Computed change in volume per atom and maximum gap near the Fermi level for point defects in crystals that contain caesium

For 17 point defects in crystals that contain caesium we calculated the change in volume per atom and maximum gap near the Fermi level with PBEsol, using VASP 6.6.1. The results are collected in the table below.

\begin{tabular}{lrrrr}
\hline
crystal & crystal structure & defect & change in volume (\%) & max. gap near the Fermi level (eV) \\
\hline
CsRbMnF6 & F-43m & Sb-doped, cell of 36 atoms & 3.52 & 2.27 \\
CsRbCl2 & P4/mmm & I-doped, cell of 32 atoms & 2.62 & 4.15 \\
Cs2YAgCl6 & Fm-3m & Te-doped, cell of 30 atoms & 2.14 & 2.32 \\
Cs2O & R-3m & 8.33\% N & 1.95 & 0.30 \\
CsLaS2 & R-3m & As-doped, cell of 28 atoms & 1.03 & 1.48 \\
Cs3Sb2Cl9 & P321 & Bi-doped, cell of 28 atoms & 0.95 & 2.29 \\
Cs3P2Cl9 & P-3m1 & Zn-doped, cell of 28 atoms & 0.71 & 2.12 \\
CsBr & CsCl type & Se-doped, cell of 32 atoms & 0.15 & 3.51 \\
Cs3RbBr4 & Im-3m & Se-doped, cell of 32 atoms & 0.09 & 3.29 \\
CsI3 & Pnma & S-doped, cell of 32 atoms & -0.08 & 1.21 \\
CsRbIBr & P4/mmm & 12.5\% Te & -0.17 & 2.92 \\
Cs2MnCl4 & I4/mmm & Cu-doped, cell of 28 atoms & -0.46 & 1.36 \\
Cs2NiO2 & I4/mmm & Li-doped, cell of 25 atoms & -0.95 & 0.86 \\
CsRbAg4I6 & Amm2 & 16.7\% Te & -1.01 & 1.47 \\
Cs2Hg3S4 & Ibam & 25\% Ba & -1.19 & 1.38 \\
Cs2PtF6 & P-3m1 & 16.7\% Sr & -1.88 & 2.12 \\
Cs3BrCl2 & P-3m1 & O-doped, cell of 24 atoms & -2.60 & 2.89 \\
\hline
\end{tabular}

In this table, maximum gap near the Fermi level and change in volume per atom show no clear relation to each other. With almost equal maximum gap near the Fermi level, 2.27 eV for Sb-doped CsRbMnF6 and 2.29 eV for Bi-doped Cs3Sb2Cl9, the two crystals still differ clearly in change in volume per atom, at 3.52 % and 0.95 %.